# Point defects in crystals that contain carbon compared by change in volume per atom and density of states near the Fermi level

For 12 point defects in crystals that contain carbon we calculated the change in volume per atom and density of states near the Fermi level with PBEsol, running VASP, and the results are summarised below.

```
crystal	crystal structure	defect	change in volume (%)	DOS within 0.4 eV of the Fermi level (states/eV per atom)
Si2Ge3C	P3m1	16.7% Al	-0.3	0.159
Ta3AlC2	P6_3/mmc	Nb-doped, cell of 48 atoms	0.0	0.203
ZrHfCN	R3m	Sn-doped, cell of 28 atoms	0.5	0.249
HfTaC2	R-3m	V-doped, cell of 28 atoms	-1.1	0.300
Nb2AsC	P6_3/mmc	Ge-doped, cell of 32 atoms	0.0	0.351
Nb2AlC	P6_3/mmc	B-doped, cell of 32 atoms	0.6	0.359
Nb2PC	P6_3/mmc	S-doped, cell of 32 atoms	0.0	0.362
VAlC2	P3m1	25% Zn, +2% biaxial strain in the (0001) plane	-0.3	0.375
TaNbCN	P3m1	25% O	0.1	0.436
Nb2CS	P6_3/mmc	N-doped, cell of 32 atoms	-0.2	0.467
FeSe3C	R-3c	Al-doped, cell of 30 atoms	1.7	0.589
TaNbC2	Pmm2	O-doped, cell of 32 atoms	-0.3	0.696
```

The largest change in volume per atom belongs to Al-doped FeSe3C (1.7 %), the smallest change in volume per atom to V-doped HfTaC2 (−1.1 %). We see no obvious link between density of states near the Fermi level and change in volume per atom in this set.